We consider 7 crystals of three elements. Their density, bulk modulus and Debye temperature were calculated with LAMMPS 22 Jul 2025 at the rigid-ion Morse level and are listed below.

| crystal | structure | density (g/cm³) | bulk modulus (GPa) | elastic Debye temperature (K) |
|---|---|---|---|---|
| Ti2GeO6 | C2 | 2.6 | 54.7 | 337.1 |
| LiAlO2 | P4_12_12 | 2.7 | 126.3 | 442.5 |
| Si2SnO6 | C2 | 3.4 | 21.9 | 274.5 |
| ScAl3O6 | R32 | 4.0 | 254.1 | 807.2 |
| SrCaO2 | Pnma | 4.2 | 81.3 | 371.5 |
| CaZn6O7 | Imm2 | 5.2 | 133.1 | 340.6 |
| SnSiO4 | I-4m2 | 5.3 | 206.4 | 412.7 |

- A tendency can be seen in the table: a higher bulk modulus mostly comes with a higher Debye temperature.
- Compare CaZn6O7 with LiAlO2. The bulk modulus is higher for CaZn6O7 (133.1 GPa, against 126.3 GPa), while the Debye temperature of CaZn6O7 is lower (340.6 K, against 442.5 K).
- The Debye temperature ranges from 274.5 K for Si2SnO6 to 807.2 K for ScAl3O6.